# Computed lattice parameter a and formation energy across crystals of space group P-6 that contain arsenic

Below you'll find lattice parameter a and formation energy of 10 crystals of space group P-6 that contain arsenic, as calculated with PBE+U in VASP.

| crystal | a (Å) | formation energy (eV/atom) |
|---|---|---|
| Eu2Co3Ni9As7 | 9.46 | -0.430 |
| Eu2Mn9Ru3As7 | 9.77 | -0.266 |
| Eu2Co3Cu9As7 | 9.71 | -0.197 |
| EuTmCo12As7 | 9.39 | -0.405 |
| Gd2Mn12As7 | 9.91 | -0.362 |
| Gd2Ni12As7 | 9.36 | -0.523 |
| Gd5Ni9As4P3 | 9.77 | -0.843 |
| Eu2Ni12As4P3 | 9.32 | -0.537 |
| Eu2Os12As7 | 9.82 | 0.131 |
| Gd5Ni6Pd3As7 | 10.06 | -0.811 |

Comparing lattice parameter a with formation energy across the table, I don't see a clear pattern. Gd5Ni6Pd3As7 has the largest lattice parameter a here (10.06 Å), and Eu2Ni12As4P3 the smallest (9.32 Å). These results say nothing about whether all the crystals can be made, and some of them exist only on paper.